### Computed net spin moment per atom and band gap across crystals that contain oxygen

Calculated net spin moment per atom and band gap for 10 crystals that contain oxygen (HSEsol, VASP 6.6.1). These calculations use geometries relaxed earlier with r2SCAN.

| crystal | net moment per atom (μB) | band gap (eV) |
|---|---|---|
| MnH4Br2O2 (C2/m) | 0.56 | 4.3 |
| KMgNiIO6 (P312) | 0.20 | 3.9 |
| CrPO4 (Cmcm) | 0.50 | 3.4 |
| Cu2As2O7 (C2/m) | 0.18 | 3.0 |
| Ba2MnWO6 (Fm-3m) | 0.50 | 2.3 |
| ZrCrO3 (Pnma) | 0.80 | 2.0 |
| La2NiSnO6 (P4/mmm) | 0.20 | 1.7 |
| Sc3TiO6 (P-62m) | 0.10 | 0.0 |
| La3TiO6 (P-62m) | 0.09 | 0.0 |
| TaRuPb2O6 (P4/mmm) | 0.10 | 0.0 |

Where the band gap is larger, the net spin moment per atom tends to be larger as well. KMgNiIO6 goes against this: its band gap is larger than that of ZrCrO3 (3.9 eV against 2.0 eV), yet its net spin moment per atom of 0.20 μB is smaller than the 0.80 μB of ZrCrO3.